## Crystals of three elements: formation energy, density of states near the Fermi level, density and mean nearest-neighbour distance

The table below gives formation energy, density of states near the Fermi level, density and mean nearest-neighbour distance for 15 crystals of three elements, all calculated with r2SCAN using VASP.

```
crystal   structure  formation energy (eV/atom)  DOS within 0.2 eV of the Fermi level (states/eV per atom)  density (g/cm³)  mean nearest-neighbour distance (Å)
TaNbC2         Imm2                     -0.2739                                                        0.8             10.7                               2.2694
TaNbP2         R-3m                     -0.5882                                                        0.7              8.6                               2.5230
LuNi2Ge2     I4/mmm                     -0.6685                                                        0.6              9.4                               2.4746
VMo3N4         P2/m                     -0.7015                                                        0.5              8.5                               2.1217
InBBi2          R3m                      0.5563                                                        0.5              8.2                               2.5509
AlInP2       P4/mmm                     -0.1466                                                        0.5              4.6                               2.6451
Zn2AuGe       F-43m                      0.2209                                                        0.4              9.9                               2.7914
PdPtS2        P-3m1                     -0.1749                                                        0.4              9.2                               2.5095
K2AgF4       I4/mmm                     -2.2912                                                        0.4              3.6                               2.2784
ZrTa2N3       P-3m1                     -1.3305                                                        0.4             12.4                               2.2119
Al4CuIr        I422                     -0.4509                                                        0.3              6.7                               2.5438
Al2Cu5Rh       R-3m                     -0.2519                                                        0.3              8.0                               2.4638
Hf2Ta3C5     I4/mmm                     -0.9155                                                        0.3             13.7                               2.2346
HfTa4C5        Immm                     -0.8316                                                        0.3             14.1                               2.2354
Ta2NbN3         P-6                     -1.3791                                                        0.1             12.0                               2.0815
```

I see a general tendency for a higher formation energy to go with a larger mean nearest-neighbour distance. One exception is VMo3N4: its formation energy is higher than that of K2AgF4 (-0.7015 eV/atom against -2.2912 eV/atom), yet its mean nearest-neighbour distance is smaller (2.1217 Å against 2.2784 Å). Of all entries, InBBi2 has the highest formation energy, at 0.5563 eV/atom, and K2AgF4 has the lowest, at -2.2912 eV/atom.